Below you will find 15 crystals of four elements. Their density and mean nearest-neighbour distance were calculated with PET-OMat-S, and UPET 0.3.1 was the program used. The mean atomic mass in the table is not a calculated result. It follows directly from the chemical formula.

```
crystal,structure,density (g/cm³),mean atomic mass (u),mean nearest-neighbour distance (Å)
Zr4Hf8AlGa3,Fmm2,10.09,126.81,3.019
In3Ni2Au3Pd4,P3m1,12.31,123.20,2.687
Si3Ge6SnPb2,P31m,5.44,87.76,2.551
Sc2GeTe2Se2,Imm2,5.10,82.24,2.722
AlIn2As2N,Imm2,5.31,70.08,2.351
Ba2ZrPbO6,Fm-3m,7.06,66.91,2.293
BaGaCuP2,I-4m2,5.30,66.51,2.640
NbFePb2O6,Amm2,7.99,65.91,2.053
Ni2PtRuSi4,Pm,8.22,65.73,2.340
TaNbVN3,P-6,9.31,61.14,2.059
Mg4PbAs2P2,P4/mmm,3.74,57.36,2.660
AlGa5As2P4,P3m1,4.05,54.11,2.377
Ti6AlInC2,Pmma,5.04,45.30,2.271
FeSbO2F2,C2/c,4.92,41.27,1.991
KTi2FeO6,P4/mmm,4.05,28.67,2.088
```

Looking down the column, Zr4Hf8AlGa3 has the largest mean nearest-neighbour distance in the table (3.019 Å), while FeSbO2F2 has the smallest (1.991 Å). One trend stands out: when the mean nearest-neighbour distance is larger, the mean atomic mass is in most cases higher too. Not every pair follows it. Compare Mg4PbAs2P2 and Ba2ZrPbO6: the mean nearest-neighbour distance of Mg4PbAs2P2 is 2.660 Å, that of Ba2ZrPbO6 is 2.293 Å, but for the mean atomic mass we find 57.36 u for Mg4PbAs2P2 and 66.91 u for Ba2ZrPbO6, so the mean atomic mass of Mg4PbAs2P2 is lower. Look at In3Ni2Au3Pd4 next to Mg4PbAs2P2. Both have about the same mean nearest-neighbour distance (2.687 Å against 2.660 Å), but the mean atomic mass is 123.20 u for In3Ni2Au3Pd4 and 57.36 u for Mg4PbAs2P2.